This table holds 10 crystals that contain zirconium. Each row gives the Fermi velocity and density of states near the Fermi level, calculated with LDA in Elk 10.4.9. The crystal structures come from an earlier relaxation with r2SCAN.

```
crystal           mean Fermi velocity (×10⁵ m/s)  DOS within 0.2 eV of the Fermi level (states/eV per atom)
ZrPt (CsCl type)                             5.4                                                       1.05
Zr2N (CdI2 type)                             2.5                                                       1.03
ZrNi (Cmcm)                                  3.1                                                       0.68
ZrAg (P4/nmm)                                4.9                                                       0.57
ZrVCN (R3m)                                  3.9                                                       0.46
ZrTiN2 (R-3m)                                6.6                                                       0.40
ZrHfN2 (R-3m)                                8.3                                                       0.32
ZrZn (CsCl type)                             3.3                                                       0.30
ZrSi (Cmcm)                                  4.8                                                       0.29
ZrS2 (fluorite)                              3.1                                                       0.22
```

In this table the Fermi velocity and the density of states near the Fermi level show no clear relation.